**The maximum atomic spin moment and gap between filled and empty levels of point defects in crystals that contain lanthanum**

This table contains the maximum atomic spin moment and gap between filled and empty levels of 13 point defects in crystals that contain lanthanum. All values were obtained from calculations with r2SCAN in the unnamed plane-wave code. The crystal structures used in these calculations had previously been relaxed with PBEsol.

```
crystal,crystal structure,defect,max. spin moment of an atom (μB),gap between filled and empty levels (eV)
La2SeO2,P-3m1,"Eu-doped, cell of 30 atoms",6.1,0.00
LaFeBi2O6,R3,"O vacancy (4-fold site), cell of 29 atoms",3.6,0.02
Sr2LaRuO6,R-3,"Sr vacancy, cell of 29 atoms",1.5,0.00
LaSc2RuO6,R3,"N-doped, cell of 40 atoms",0.9,0.57
Ba2LaNbO6,C2/m,"Ti-doped, cell of 40 atoms",0.5,0.20
La5YO9,Cm,"P-doped, cell of 30 atoms",0.5,0.68
LaLuY2O6,Pm,"Sr-doped, cell of 30 atoms",0.4,0.44
LaScO3,Pnma,"La vacancy, cell of 39 atoms",0.4,0.00
La2ReO5,P4/n,"Li interstitial, cell of 33 atoms",0.4,0.00
CsLaS2,R-3m,"La vacancy, +2% biaxial strain in the (0001) plane, cell of 27 atoms",0.3,0.03
Ba2LaTaO6,C2/m,"Ag-doped, cell of 40 atoms",0.3,0.58
LaAlO3,R-3c,"Al vacancy, cell of 39 atoms",0.2,0.00
RbLaS2,R-3m,"Rb vacancy, cell of 27 atoms",0.1,0.00
```

The gap between filled and empty levels does not appear to follow the maximum atomic spin moment in any consistent way across this set of crystals.